## Computed mean nearest-neighbour distance, work function, density of states near the Fermi level and surface energy of films that contain niobium

The table lists the mean nearest-neighbour distance, work function, density of states near the Fermi level and surface energy of 9 films that contain niobium, calculated with PBE in VASP.

```
crystal           crystal structure    film  mean nearest-neighbour distance (Å)  work function (eV)  DOS within 0.2 eV of the Fermi level (states/eV per atom)  surface energy (J/m²)
TiNbO4(010)                    Cmmm  13.7 Å                               1.9607               4.423                                                       0.59                  0.413
NbNi3(100)                     Pmmn   8.5 Å                               2.5152               4.726                                                       0.75                  2.143
NbRu3(111)               Cu3Au type   9.0 Å                               2.6301               4.646                                                       1.06                  2.208
TiNbSi4(110)                   F222   6.3 Å                               2.4568               4.160                                                       0.62                  2.365
TaNbMo3(11-20)                  R3m   9.1 Å                               2.6797               4.447                                                       0.77                  2.655
NbPt2(010)                     Immm   6.0 Å                               2.7701               4.469                                                       1.20                  2.657
TaNb3V2N6(10-10)              P-62m  13.0 Å                               2.1051               4.082                                                       0.47                  2.706
TaNb3Ru4(010)                  Cmmm  12.0 Å                               2.6437               4.377                                                       0.90                  2.821
NbMo2(100)                     Fmmm   4.8 Å                               2.5507               3.671                                                       1.34                  3.051
```

The density of states near the Fermi level and the mean nearest-neighbour distance mostly increase together across the table. The trend fails for NbMo2(100) against TaNbMo3(11-20): NbMo2(100) leads in density of states near the Fermi level (1.34 states/eV per atom against 0.77 states/eV per atom), but its mean nearest-neighbour distance is smaller (2.5507 Å against 2.6797 Å). The mean nearest-neighbour distance ranges from 1.9607 Å for TiNbO4(010) up to 2.7701 Å for NbPt2(010).